Using VASP with PBEsol, we obtained the defect formation energy, outward shift of the neighbours and maximum shift of a host atom of 9 point defects in crystals that contain sulfur, listed below.

| crystal | crystal structure | defect | defect formation energy (eV) | mean outward shift of neighbours (Å) | max. shift of a host atom (Å) |
|---|---|---|---|---|---|
| Mg2Zn4Te3S3 | P3m1 | Te vacancy (site 3 of 3), cell of 35 atoms | 2.9 | -0.38 | 0.640 |
| KCSN | Pbcm | S vacancy, cell of 31 atoms | 1.4 | -0.17 | 0.396 |
| Ga2Cu2SeS3 | C2 | Cu vacancy, cell of 31 atoms | 0.7 | -0.09 | 0.170 |
| Sn4Se5S3 | Cm | S-on-Sn antisite (next to 1 S and 5 Se), cell of 24 atoms | 2.2 | -0.10 | 0.149 |
| CoSbS | P2_13 | Co vacancy, cell of 23 atoms | 2.4 | 0.02 | 0.130 |
| LiYS2 | R-3m | Li vacancy, cell of 27 atoms | 3.6 | 0.07 | 0.076 |
| Cu2ZnSnS4 | I-42m | Cu vacancy, cell of 31 atoms | 0.8 | -0.07 | 0.071 |
| TiS | WC type | S vacancy, cell of 35 atoms | 1.4 | 0.00 | 0.045 |
| ZnAl2S4 | spinel | Zn vacancy, cell of 27 atoms | 3.8 | 0.00 | 0.042 |

The maximum shift of a host atom ranges from 0.042 Å for the Zn vacancy in ZnAl2S4 to 0.640 Å for the Te vacancy in Mg2Zn4Te3S3. The outward shift of the neighbours and the maximum shift of a host atom broadly move in opposite directions: where the outward shift of the neighbours is larger, the maximum shift of a host atom is mostly smaller. Compare the Li vacancy in LiYS2 and the Zn vacancy in ZnAl2S4: the outward shift of the neighbours is larger for the Li vacancy in LiYS2 (0.07 Å against 0.00 Å), while the maximum shift of a host atom of the Li vacancy in LiYS2 is larger (0.076 Å against 0.042 Å). Energies are given for neutral defects, where atoms are exchanged with the pure elements.